The table lists density, band gap and volume per atom for 10 crystals that contain phosphorus, calculated with WC in SIESTA.

```
crystal           density (g/cm³)  band gap (eV)  volume per atom (Å³)
Al6AsP5 (C222)               2.56            1.3                21.175
ZnSiP2 (I-42d)               3.39            1.2                19.053
AlInP2 (P-4m2)               3.66            1.5                23.129
AlInAsP (Pmm2)               4.23            1.1                24.281
Ga2AsP (Cm)                  4.67            0.9                21.808
In6AsP5 (C222)               4.82            0.4                26.362
CaMnFeP2 (I-4m2)             4.97            0.0                14.235
In6Sb4AsP (P3m1)             5.46            0.0                32.493
GaIn5Sb5P (Cm)               5.48            0.0                32.411
Ta4Nb2AsPC4 (Cm)            10.52            0.0                13.994
```

Averaged over the 3 crystals that contain aluminium, the band gap is 1.3 eV. The others average 0.4 eV. Across the table, band gaps and densities mostly move in opposite directions. Compare AlInP2 with Al6AsP5: the band gap of AlInP2 is larger at 1.5 eV (against 1.3 eV), but its density of 3.66 g/cm³ is higher than the 2.56 g/cm³ of Al6AsP5.